**A table of band gap and ionisation energy for films with (010) faces**

Using LDA in Quantum ESPRESSO, we calculated the band gap and ionisation energy of 6 films with (010) faces, and the results are listed below.

```
crystal,crystal structure,film,band gap (eV),ionisation energy (eV)
SiSn(010),Imm2,"6.3 Å, H-capped",0.309,4.4
Ta2O5(010),Cmmm,19.4 Å,0.903,5.9
BiSeI(010),Pnma,8.4 Å,1.619,6.1
TiO2(010),Pbcn,10.9 Å,2.652,7.4
HfTiO4(010),Pc,4.9 Å,3.467,8.1
ZrHfO4(010),Pmmn,3.5 Å,3.601,6.3
```

The largest band gap in the table belongs to ZrHfO4(010) (3.601 eV). The smallest band gap belongs to SiSn(010) (0.309 eV). In most cases, the crystals with a larger band gap also show a higher ionisation energy. Counterexample: ZrHfO4(010), band gap 3.601 eV, ionisation energy 6.3 eV, against TiO2(010), band gap 2.652 eV, ionisation energy 7.4 eV. The band gap is larger for ZrHfO4(010), the ionisation energy lower.